## Comparing effective hole mass and formation energy across crystals that contain sulfur

Below are 12 crystals that contain sulfur. Their effective hole mass and formation energy come from calculations with PBEsol in GPAW. The mean atomic mass follows from the formula alone. It is not a result of the calculations.

```json
[
  {"crystal": "Cs6Cu2SO", "structure": "P-3m1", "hole mass (mₑ)": 1.4, "mean atomic mass (u)": 97.3, "formation energy (eV/atom)": -0.36},
  {"crystal": "Cs4Au6S5", "structure": "P31m", "hole mass (mₑ)": 2.9, "mean atomic mass (u)": 124.9, "formation energy (eV/atom)": -0.64},
  {"crystal": "MgZnCd2TeS3", "structure": "P1", "hole mass (mₑ)": 0.3, "mean atomic mass (u)": 67.3, "formation energy (eV/atom)": -0.76},
  {"crystal": "LaLuS3", "structure": "Pnma", "hole mass (mₑ)": 0.5, "mean atomic mass (u)": 82.0, "formation energy (eV/atom)": -2.17},
  {"crystal": "Zn2Cd4Se3S3", "structure": "Pm", "hole mass (mₑ)": 0.2, "mean atomic mass (u)": 76.1, "formation energy (eV/atom)": -0.62},
  {"crystal": "ZrTi3S7O", "structure": "Cm", "hole mass (mₑ)": 1.3, "mean atomic mass (u)": 39.6, "formation energy (eV/atom)": -1.47},
  {"crystal": "MgZn5Te3S3", "structure": "P3m1", "hole mass (mₑ)": 0.2, "mean atomic mass (u)": 69.2, "formation energy (eV/atom)": -0.65},
  {"crystal": "Na5YSe2S2", "structure": "P2_1", "hole mass (mₑ)": 1.8, "mean atomic mass (u)": 42.6, "formation energy (eV/atom)": -1.28},
  {"crystal": "Li2AlInS4", "structure": "I-4", "hole mass (mₑ)": 0.7, "mean atomic mass (u)": 35.5, "formation energy (eV/atom)": -1.12},
  {"crystal": "Y2Au2S3O", "structure": "Pm", "hole mass (mₑ)": 0.8, "mean atomic mass (u)": 85.5, "formation energy (eV/atom)": -1.47},
  {"crystal": "GaIn3S6", "structure": "R3", "hole mass (mₑ)": 0.6, "mean atomic mass (u)": 60.7, "formation energy (eV/atom)": -0.59},
  {"crystal": "Na3LiGa4S8", "structure": "P-4", "hole mass (mₑ)": 0.6, "mean atomic mass (u)": 38.2, "formation energy (eV/atom)": -0.97}
]
```

Taking only the 3 crystals that contain zinc, the mean effective hole mass is 0.2 mₑ. Taking all the others, it is 1.2 mₑ. For these crystals, the mean atomic mass does not follow the effective hole mass in any clear way.

Not all of these crystals may be possible to make. Calculations like these cannot tell. Some exist only on paper.